Mean nearest-neighbour distance and work function across films with (101) faces that contain silicon

What follows are the calculated mean nearest-neighbour distance and work function of 13 films with (101) faces that contain silicon. The method was r2SCAN, and the program was the unnamed code.

| crystal | crystal structure | film | mean nearest-neighbour distance (Å) | work function (eV) |
|---|---|---|---|---|
| Th3Si2(101) | P4/mbm | 5.4 Å | 2.77 | 3.11 |
| Hf3Si2(101) | P4/mbm | 8.0 Å | 2.61 | 3.76 |
| Ta10Si3Pb2(101) | – | 10 Å, Pb at the surface | 2.60 | 4.02 |
| Zr2Hf13Si10(101) | – | 8 Å, Zr at the surface | 2.60 | 3.63 |
| Zr2Ta10Si3(101) | – | 10 Å, Zr at the surface | 2.60 | 3.67 |
| Hf13Ti2Si10(101) | – | 8 Å, Ti at the surface | 2.59 | 3.90 |
| Hf13Ta2Si10(101) | – | 8 Å, Ta at the surface | 2.59 | 4.02 |
| Ta2Si(101) | – | 10 Å, Si at the surface | 2.57 | 3.96 |
| Ta10Ni2Si3(101) | – | 10 Å, Ni at the surface | 2.55 | 4.34 |
| VMo4Si2Ge(101) | I4/mcm | 10.8 Å | 2.53 | 4.35 |
| Co2SiSn3(101) | – | 8 Å, Si at the surface | 2.46 | 4.64 |
| NiRuSi4(101) | P4/mmm | 15.9 Å | 2.31 | 5.15 |
| CoIrSi4(101) | P4/mmm | 12.8 Å | 2.29 | 5.15 |

The mean nearest-neighbour distance and the work function mostly pull in opposite directions. A larger mean nearest-neighbour distance usually comes with a smaller work function. Ta10Si3Pb2(101) and Hf13Ti2Si10(101) go against this tendency. Ta10Si3Pb2(101) has the larger mean nearest-neighbour distance, 2.60 Å against 2.59 Å. Yet its work function is larger, 4.02 eV against 3.90 eV.